**Calculated formation energy, density and mean nearest-neighbour distance for crystals that contain tungsten**

The table below lists the formation energy, density and mean nearest-neighbour distance of 17 crystals that contain tungsten, calculated with r2SCAN in VASP 6.6.1.

```
crystal             formation energy (eV/atom)  density (g/cm³)  mean nearest-neighbour distance (Å)
Ta3Nb4W (Pmmm)                         -0.0018            12.86                               2.8226
HfTiWSi6 (P2)                          -0.4151             7.43                               2.5486
Ca2MgWO6 (P2_1/c)                      -3.0415             5.49                               2.0222
WMoS3O (Amm2)                          -0.8094             6.65                               2.2052
Ti2WMoSe2S2 (P3m1)                     -0.6654             7.94                               2.4803
NbWO4 (P-42_1m)                        -2.4350             8.17                               1.9998
Ta2NbWMo2C3N3 (Cm)                     -0.6229            12.00                               2.1749
TiWC (P3m1)                            -0.5530            10.77                               2.1192
WMo3 (P4/mmm)                          -0.0007            12.48                               2.7315
W3Mo (Ama2)                             0.1031            16.66                               2.5992
TiW3 (Ama2)                             0.0680            15.39                               2.5955
TaW (P3m1)                              0.3455            17.35                               2.7426
CaMg5W2O12 (P-1)                       -2.7747             5.50                               1.9533
Nb3WC2 (Cm)                            -0.5022             9.88                               2.1606
Hf2WSiO8 (I-4m2)                       -2.9549             8.24                               1.8181
Ti2Cu5AgW2 (P4mm)                       0.1354            10.43                               2.5935
NaLaW2O8 (I-4)                         -2.7576             6.57                               1.9142
```

In most cases, the crystals with the higher formation energy also showed the larger mean nearest-neighbour distance. The trend did not hold for Ti2Cu5AgW2 compared with Ta3Nb4W. Although Ti2Cu5AgW2 had the higher formation energy (0.1354 eV/atom versus -0.0018 eV/atom), its mean nearest-neighbour distance (2.5935 Å) was smaller than that of Ta3Nb4W (2.8226 Å). Whether each of these crystals could be synthesised was outside what the calculations showed. Some had been proposed only on paper.